Calculated surface energy, density of states near the Fermi level, mean nearest-neighbour distance and work function for films with (110) faces

Below are the surface energy, density of states near the Fermi level, mean nearest-neighbour distance and work function of 12 films with (110) faces. Each value was computed with PBE in GPAW.

| crystal | crystal structure | film | surface energy (J/m²) | DOS within 0.2 eV of the Fermi level (states/eV per atom) | mean nearest-neighbour distance (Å) | work function (eV) |
|---|---|---|---|---|---|---|
| LaC2(110) | I4/mmm | 11.2 Å | 0.546 | 0.4 | 1.74 | 2.4 |
| Ta2NbC3(110) | I4/mmm | 9.0 Å | 1.556 | 0.4 | 2.14 | 3.5 |
| ZrTaC2(110) | P4/mmm | 6.9 Å | 1.453 | 0.3 | 2.23 | 3.3 |
| ZnNi(110) | P4/mmm | 11.5 Å | 1.618 | 0.4 | 2.49 | 4.5 |
| MnZn(110) | CsCl type | 12.7 Å | 1.552 | 0.7 | 2.59 | 4.6 |
| GaAlAs2(110) | P4/mmm | 13.4 Å | 0.373 | 0.6 | 2.62 | 4.7 |
| ZrCdCu2(110) | Heusler | 9.1 Å | 1.505 | 0.6 | 2.71 | 4.0 |
| ScHfRu2(110) | P4/mmm | 9.1 Å | 2.187 | 0.9 | 2.72 | 4.2 |
| Ta(110) | bcc | 11.6 Å | 2.352 | 1.4 | 2.81 | 4.7 |
| MnCrTe2(110) | P4/mmm | 8.6 Å | 0.310 | 0.5 | 2.81 | 4.1 |
| In(110) | bcc | 13.5 Å | 0.315 | 0.5 | 3.28 | 3.8 |
| K(110) | bcc | 11.2 Å | 0.107 | 0.9 | 4.54 | 2.4 |

Sorted by mean nearest-neighbour distance, the crystals fall roughly into the same order by density of states near the Fermi level. A larger mean nearest-neighbour distance usually comes with a higher density of states near the Fermi level. The tendency does not hold for MnCrTe2(110) and MnZn(110). The mean nearest-neighbour distance of MnCrTe2(110), 2.81 Å, is larger than that of MnZn(110), 2.59 Å, but its density of states near the Fermi level, 0.5 states/eV per atom, is lower than the 0.7 states/eV per atom of MnZn(110). The mean nearest-neighbour distance is largest for K(110) (4.54 Å) and smallest for LaC2(110) (1.74 Å).